### The distance to the site's neighbours, change in volume per atom and density of states near the Fermi level of point defects in crystals that contain zirconium

Calculations with r2SCAN in the unnamed code yield the distance to the site's neighbours, change in volume per atom and density of states near the Fermi level of the 11 point defects in crystals that contain zirconium in the table.

```
crystal     crystal structure                                                                defect  mean distance to neighbours (Å)  change in volume (%)  DOS within 0.4 eV of the Fermi level (states/eV per atom)
Zr4O                      R-3                                            Cl-doped, cell of 30 atoms                           2.4657                   2.5                                                      0.658
Zr2TaNb5N5               Pmm2                                            Sn-doped, cell of 26 atoms                           2.3316                   1.6                                                      0.538
ZrCo2Si2               I4/mmm                                            Bi-doped, cell of 25 atoms                           3.0032                   2.6                                                      0.532
Zr5Ge3               P6_3/mcm                                            Sb-doped, cell of 32 atoms                           3.0224                   1.2                                                      0.518
ZrVN2                   P-3m1  Ta-doped, −4.5% biaxial strain in the (0001) plane, cell of 36 atoms                           2.2562                  -0.3                                                      0.501
ZrRu                CsCl type                                            Pd-doped, cell of 32 atoms                           2.8471                   0.5                                                      0.390
ZrHfCO                    R3m                                             F-doped, cell of 28 atoms                           2.4793                   1.1                                                      0.298
ZrTa4C5                  C2/m                                            Ti-doped, cell of 30 atoms                           2.2322                  -0.4                                                      0.274
Zr3HfCN3                 Pmmm                                             W-doped, cell of 32 atoms                           2.3060                  -1.0                                                      0.267
ZrTa2C3                 P-3m1                                            Sc-doped, cell of 24 atoms                           2.3204                  -0.5                                                      0.260
Zr2CS                P6_3/mmc                                            Se-doped, cell of 32 atoms                           2.7392                   0.8                                                      0.222
```

Of the crystals listed, Cl-doped Zr4O has the highest density of states near the Fermi level, at 0.658 states/eV per atom, and Se-doped Zr2CS the lowest density of states near the Fermi level, at 0.222 states/eV per atom. As a tendency, crystals whose change in volume per atom is larger also have a higher density of states near the Fermi level. A counterexample is Se-doped Zr2CS, whose change in volume per atom of 0.8 % is larger than the -0.4 % of Ti-doped ZrTa4C5, while its density of states near the Fermi level, 0.222 states/eV per atom, is lower than the 0.274 states/eV per atom found for Ti-doped ZrTa4C5. F-doped ZrHfCO and Ta-doped ZrVN2 form another exception. Although the change in volume per atom of F-doped ZrHfCO is larger (1.1 % against -0.3 %), its density of states near the Fermi level is lower (0.298 states/eV per atom against 0.501 states/eV per atom). Averaged over the 5 crystals that contain carbon, the density of states near the Fermi level is 0.264 states/eV per atom, against 0.523 states/eV per atom for the rest.